### Screening of crystals that contain tin: volume per atom, density and formation energy

This table reports calculated volume per atom, density and formation energy for 10 crystals that contain tin. All values come from r2SCAN calculations performed in VASP.

<table>
<tr><th>crystal</th><th>structure</th><th>volume per atom (Å³)</th><th>density (g/cm³)</th><th>formation energy (eV/atom)</th></tr>
<tr><td>TiSi2SnO8</td><td>P3m1</td><td>21.38</td><td>2.270</td><td>-2.65</td></tr>
<tr><td>Si2GeSn5</td><td>Cm</td><td>29.49</td><td>5.084</td><td>0.11</td></tr>
<tr><td>LaNbSn2O6</td><td>P4/mmm</td><td>16.14</td><td>5.816</td><td>-1.92</td></tr>
<tr><td>MgIn2SnO6</td><td>P-6m2</td><td>12.65</td><td>6.151</td><td>-1.92</td></tr>
<tr><td>GeSn3Pb3</td><td>Cm</td><td>36.07</td><td>6.908</td><td>0.13</td></tr>
<tr><td>Li4NiHg2Sn</td><td>R3m</td><td>16.41</td><td>7.670</td><td>-0.34</td></tr>
<tr><td>LiAg2Sn</td><td>Pm-3m</td><td>18.15</td><td>7.806</td><td>-0.13</td></tr>
<tr><td>NiPdSn8</td><td>C222</td><td>23.38</td><td>7.918</td><td>-0.08</td></tr>
<tr><td>Ag3AuSn4</td><td>Cmce</td><td>23.11</td><td>8.940</td><td>0.03</td></tr>
<tr><td>Au5PdSn2</td><td>Pmm2</td><td>18.47</td><td>14.933</td><td>-0.10</td></tr>
</table>

Crystals with a larger volume per atom tend to have a higher formation energy as well, although the trend is not without exceptions. An exception is TiSi2SnO8. Its volume per atom (21.38 Å³) is larger than that of Li4NiHg2Sn (16.41 Å³), yet its formation energy, -2.65 eV/atom, is lower than the -0.34 eV/atom of Li4NiHg2Sn. Of all entries, GeSn3Pb3 has the largest volume per atom and MgIn2SnO6 the smallest volume per atom, at 36.07 Å³ and 12.65 Å³ respectively. With volume per atom values of 16.14 Å³ and 16.41 Å³, LaNbSn2O6 and Li4NiHg2Sn are almost indistinguishable in this respect, whereas their formation energy values, -1.92 eV/atom and -0.34 eV/atom, are clearly distinct.